Here are 9 crystals that contain hydrogen. The columns show formation energy and elastic constant C12. These are calculated values. The method is SevenNet-l3i5, and the program is SevenNet.

```
crystal     structure  formation energy (eV/atom)  C12 (GPa)
CrH2         fluorite                      0.0485      164.6
Na2HCl           R-3m                     -0.9645       20.3
MgScHC         P4/mmm                     -0.3331       96.9
CsKHCl           P4mm                     -1.0495       13.6
BaHF     half-Heusler                     -2.1979       24.1
Hf4H7O          P-43m                     -0.7261      162.3
YHF2           P4/mmm                     -2.8468       19.9
MgGaHC         P4/mmm                      0.4062       79.9
MgInHC         P4/mmm                      0.5253        7.5
```

In this set, the formation energy does not follow the elastic constant C12 in any clear way. These calculations do not show whether every crystal here can be made. Some exist only on paper.